Here are 9 crystals of space group R3. Their minimum direct gaps were calculated with PBEsol in ABINIT. The mean atomic mass is not a computed result, it follows from the formula.

| crystal | mean atomic mass (u) | minimum direct gap (eV) |
|---|---|---|
| Al3GaO6 | 24.67 | 4.93 |
| Li2TiTeO6 | 28.53 | 2.71 |
| Li2ZrTeO6 | 32.87 | 3.22 |
| ScGa3O6 | 35.01 | 3.48 |
| Y3AlO6 | 38.97 | 4.68 |
| Y3ScO6 | 40.77 | 4.64 |
| Li2HfTeO6 | 41.60 | 3.40 |
| Y3GaO6 | 43.24 | 4.35 |
| Lu2AlGaO6 | 54.26 | 4.20 |

Al3GaO6 has the largest minimum direct gap (4.93 eV), Li2TiTeO6 the smallest (2.71 eV). Here the mean atomic mass and the minimum direct gap look unrelated. Mean minimum direct gap: 3.11 eV for the 3 crystals that contain tellurium, 4.38 eV for the others.